**Table: Young's modulus, density, Poisson's ratio and longitudinal speed of sound, crystals of four elements**

Below are 7 crystals of four elements with their Young's modulus, density, Poisson's ratio and longitudinal speed of sound. All values were calculated in the unnamed code at the r2SCAN level.

```json
[
  {"crystal": "Zr2HfTaN4", "structure": "P-6m2", "Young's modulus (GPa)": 422, "density (g/cm³)": 10.8, "Poisson's ratio": 0.253, "longitudinal speed of sound (km/s)": 6.878},
  {"crystal": "Nb3V3CoRh", "structure": "R3", "Young's modulus (GPa)": 247, "density (g/cm³)": 8.3, "Poisson's ratio": 0.307, "longitudinal speed of sound (km/s)": 6.382},
  {"crystal": "TiNbCN", "structure": "P3m1", "Young's modulus (GPa)": 409, "density (g/cm³)": 6.5, "Poisson's ratio": 0.252, "longitudinal speed of sound (km/s)": 8.784},
  {"crystal": "InCuSeS", "structure": "Pmm2", "Young's modulus (GPa)": 67, "density (g/cm³)": 5.3, "Poisson's ratio": 0.335, "longitudinal speed of sound (km/s)": 4.380},
  {"crystal": "BaNbSbO6", "structure": "P312", "Young's modulus (GPa)": 100, "density (g/cm³)": 5.2, "Poisson's ratio": 0.319, "longitudinal speed of sound (km/s)": 5.231},
  {"crystal": "MgCdSeS", "structure": "Pmm2", "Young's modulus (GPa)": 47, "density (g/cm³)": 4.0, "Poisson's ratio": 0.356, "longitudinal speed of sound (km/s)": 4.421},
  {"crystal": "Mg3TeSeS", "structure": "P3m1", "Young's modulus (GPa)": 44, "density (g/cm³)": 3.2, "Poisson's ratio": 0.342, "longitudinal speed of sound (km/s)": 4.670}
]
```

In crystals whose density is higher, the Young's modulus is mostly higher. Compare Nb3V3CoRh with TiNbCN: Nb3V3CoRh has the higher density (8.3 g/cm³ against 6.5 g/cm³) but the lower Young's modulus (247 GPa against 409 GPa). For the 3 entries that contain selenium, the mean density comes to 4.2 g/cm³, against 7.7 g/cm³ for the others. The highest density in the table is that of Zr2HfTaN4 (10.8 g/cm³), the lowest that of Mg3TeSeS (3.2 g/cm³).

Caution: some of these crystals exist only on paper, and the calculations cannot tell which of them can be made.